### Volume per atom, density and band gap of crystals of four elements

We now look at 7 crystals of four elements. Their volume per atom, density and band gap, as given below, come from PW91 calculations carried out in SIESTA 5.4.2. The mean atomic mass follows from the formula and does not depend on the calculations.

| crystal | volume per atom (Å³) | mean atomic mass (u) | density (g/cm³) | band gap (eV) |
|---|---|---|---|---|
| Ba2LaSbO6 (C2/m) | 16.751 | 63.1 | 6.258 | 3.2 |
| ZnInTlO4 (R3m) | 14.306 | 64.1 | 7.438 | 0.0 |
| Ag2ReTcO8 (I-4) | 14.124 | 52.2 | 6.151 | 1.7 |
| Hf2TiNbO8 (Cm) | 14.006 | 52.1 | 6.182 | 0.0 |
| Lu2YAlO6 (R32) | 13.688 | 56.2 | 6.816 | 2.8 |
| ScAlBi2O6 (P4/mmm) | 12.223 | 58.6 | 7.960 | 0.8 |
| ScZnAlO4 (R3m) | 11.118 | 28.8 | 4.295 | 3.3 |

The highest density in the table belongs to ScAlBi2O6 (7.960 g/cm³). The lowest density belongs to ScZnAlO4 (4.295 g/cm³). Crystals with a higher density mostly have a higher mean atomic mass as well, although this is a tendency rather than a strict rule.

Compare Hf2TiNbO8 with Ag2ReTcO8. Although the density of Hf2TiNbO8 (6.182 g/cm³) is higher than that of Ag2ReTcO8 (6.151 g/cm³), the mean atomic mass of Hf2TiNbO8 (52.1 u) is lower than that of Ag2ReTcO8 (52.2 u). To obtain the density in g/cm³, take the mean atomic mass in u, divide it by the volume per atom in Å³, and multiply by 1.6605.

With PW91, calculated volumes usually come out slightly above measured ones, and the densities correspondingly slightly below.